**Films that contain carbon: density of states near the Fermi level and surface energy**

This entry records density of states near the Fermi level and surface energy for 13 films that contain carbon. None of the values are measured: each comes from a PBEsol calculation in the unnamed code.

| crystal | crystal structure | film | DOS within 0.2 eV of the Fermi level (states/eV per atom) | surface energy (J/m²) |
|---|---|---|---|---|
| TiCrCN(11-20) | R3m | 5.9 Å | 0.70 | 2.7 |
| W2C(001) | Pbcn | 10.4 Å | 0.64 | 3.8 |
| Ta2W2CN3(11-20) | P3m1 | 5.8 Å | 0.54 | 3.1 |
| NbWCN(11-20) | P3m1 | 8.7 Å | 0.51 | 3.5 |
| TaNbC2(010) | R-3m | 7.9 Å | 0.49 | 3.6 |
| TaNb3V2C6(100) | C2/m | 13.8 Å | 0.46 | 3.3 |
| Ta2CS(11-20) | R-3m | 14.6 Å | 0.43 | 2.3 |
| HfNbCN(11-20) | R3m | 6.3 Å | 0.43 | 3.2 |
| Ta2VC3(010) | Immm | 8.7 Å | 0.38 | 1.7 |
| MoGeC2(11-20) | P3m1 | 8.0 Å | 0.33 | 2.0 |
| TiVC2(110) | P4/mmm | 6.3 Å | 0.28 | 1.6 |
| Si7C(010) | Cm | 5.4 Å | 0.21 | 1.2 |
| Hf2TiC3(110) | I4/mmm | 4.5 Å | 0.18 | 2.0 |

Of the crystals listed, TiCrCN(11-20) has the highest density of states near the Fermi level, at 0.70 states/eV per atom, whilst Hf2TiC3(110) has the lowest, at 0.18 states/eV per atom. Taken across the table, the crystals with the higher density of states near the Fermi level mostly show the higher surface energy too. TiCrCN(11-20) goes against this: its density of states near the Fermi level is higher than that of TaNbC2(010) (0.70 states/eV per atom against 0.49 states/eV per atom), yet its surface energy is lower (2.7 J/m² against 3.6 J/m²). Taking only the 3 crystals that contain tungsten gives a mean density of states near the Fermi level of 0.56 states/eV per atom. The rest of the table gives 0.39 states/eV per atom.